**Computed layer spacing, minimum direct gap, energy above the bulk and mean nearest-neighbour distance for sheets that contain iodine**

We computed the layer spacing, minimum direct gap, energy above the bulk and mean nearest-neighbour distance of 9 sheets that contain iodine at the PBE+D3(BJ) level in GPAW, and the table gathers the values.

| crystal | form | layer spacing (Å) | minimum direct gap (eV) | energy above the bulk (J/m²) | mean nearest-neighbour distance (Å) |
|---|---|---|---|---|---|
| Tl2Pt4Bi3I3 | 2 layers | 5.9119 | 0.749 | 0.6 | 2.764 |
| CuI | 5 layers | 6.2769 | 1.593 | 0.4 | 2.660 |
| ZrPI | 2 layers | 6.3231 | 0.813 | 0.6 | 2.697 |
| AgI | 3 layers | 6.3567 | 1.476 | 0.3 | 2.896 |
| Sb2I3Cl3 | 2 layers | 6.4738 | 1.830 | 0.2 | 2.818 |
| MgIBr | 3 layers | 6.5421 | 3.319 | 0.2 | 2.773 |
| AlCuI4 | 3 layers | 6.6265 | 0.729 | 0.3 | 2.752 |
| Bi2I3Br3 | 2 layers | 6.7968 | 2.523 | 0.2 | 2.960 |
| AsI3 | 2 layers | 6.8333 | 2.140 | 0.2 | 2.870 |

- MgIBr has the largest minimum direct gap in the table, at 3.319 eV, and AlCuI4 has the smallest minimum direct gap, at 0.729 eV.
- Crystals with a higher energy above the bulk mostly show a smaller minimum direct gap, although not every pair need follow this.
- One departure concerns ZrPI and AlCuI4. With 0.6 J/m², ZrPI has a higher energy above the bulk than AlCuI4 with 0.3 J/m², but its minimum direct gap is larger: 0.813 eV compared with 0.729 eV.